Volume per atom and transverse speed of sound in a set of crystals of space group P-6m2

This table gathers calculated volume per atom and transverse speed of sound for 9 crystals of space group P-6m2. The calculations were done in the unnamed code with r2SCAN.

<table>
<tr><th>crystal</th><th>volume per atom (Å³)</th><th>transverse speed of sound (km/s)</th></tr>
<tr><td>Ta2VN3</td><td>10.089</td><td>4.509</td></tr>
<tr><td>Ta4NbN5</td><td>10.787</td><td>4.317</td></tr>
<tr><td>VW2N3</td><td>9.668</td><td>4.049</td></tr>
<tr><td>TiNbCo6</td><td>11.431</td><td>3.722</td></tr>
<tr><td>W2MoN3</td><td>10.182</td><td>3.301</td></tr>
<tr><td>SrMgSi</td><td>27.974</td><td>3.044</td></tr>
<tr><td>RbGe2AsBr2</td><td>28.323</td><td>1.812</td></tr>
<tr><td>RbSn2AsBr2</td><td>32.379</td><td>1.594</td></tr>
<tr><td>RbPb2AsBr2</td><td>33.739</td><td>1.482</td></tr>
</table>

Of the crystals in the table, Ta2VN3 has the highest transverse speed of sound, at 4.509 km/s, and RbPb2AsBr2 has the lowest transverse speed of sound, at 1.482 km/s. As a rule of thumb for this table, the transverse speed of sound is lower in crystals whose volume per atom is larger. Not every pair fits. Ta2VN3 has a volume per atom of 10.089 Å³ and VW2N3 one of 9.668 Å³, so the volume per atom of Ta2VN3 is larger, but the transverse speed of sound of Ta2VN3 is higher: 4.509 km/s, compared with 4.049 km/s for VW2N3. Among the crystals that contain bromine, 3 in all, the mean transverse speed of sound is 1.629 km/s, while the remaining crystals average 3.824 km/s. SrMgSi and RbGe2AsBr2 have nearly the same volume per atom (27.974 Å³ and 28.323 Å³) but clearly different transverse speeds of sound: 3.044 km/s and 1.812 km/s. The series RbGe2AsBr2 1.812 km/s, RbSn2AsBr2 1.594 km/s, RbPb2AsBr2 1.482 km/s swaps one element for the next one down its group, and each step lowers the transverse speed of sound.